Density and mean nearest-neighbour distance of crystals that contain oxygen

Here we compare density and mean nearest-neighbour distance for 11 crystals that contain oxygen. The values come from calculations with PET-OMat-S, run in UPET 0.3.1. Mean atomic mass needs no calculation. The formula alone gives it.

| crystal | density (g/cm³) | mean atomic mass (u) | mean nearest-neighbour distance (Å) |
|---|---|---|---|
| SnSO (P2_13) | 5.7 | 55.59 | 2.32 |
| Ba6Pt5O15 (R32) | 8.0 | 78.44 | 2.20 |
| Ba2TiMnO6 (P4/mmm) | 6.1 | 47.35 | 2.16 |
| ZrTiPb2O6 (R3m) | 7.8 | 64.95 | 2.07 |
| Ca2TiMnO6 (P4/mmm) | 4.1 | 27.90 | 2.06 |
| NaNbO3 (Amm2) | 4.2 | 32.78 | 2.02 |
| Hf2NbAlO8 (Cmm2) | 7.1 | 50.41 | 1.98 |
| HfNbGe2O8 (C222) | 5.9 | 45.39 | 1.98 |
| NiCu2WO6 (R3) | 7.2 | 46.56 | 1.98 |
| TiNbVO6 (Cm) | 4.4 | 31.97 | 1.97 |
| SiO2 (I4/mmm) | 1.9 | 20.03 | 1.62 |

In most cases, the mean atomic mass is higher when the mean nearest-neighbour distance is larger. This is a tendency, not a law. One exception is Ca2TiMnO6 compared with Hf2NbAlO8. The mean nearest-neighbour distance of Ca2TiMnO6 is larger (2.06 Å against 1.98 Å). Its mean atomic mass, 27.90 u, is still lower than the 50.41 u of Hf2NbAlO8. A similar mean nearest-neighbour distance does not mean a similar mean atomic mass. ZrTiPb2O6 and Ca2TiMnO6 show this: 2.07 Å and 2.06 Å, but 64.95 u and 27.90 u.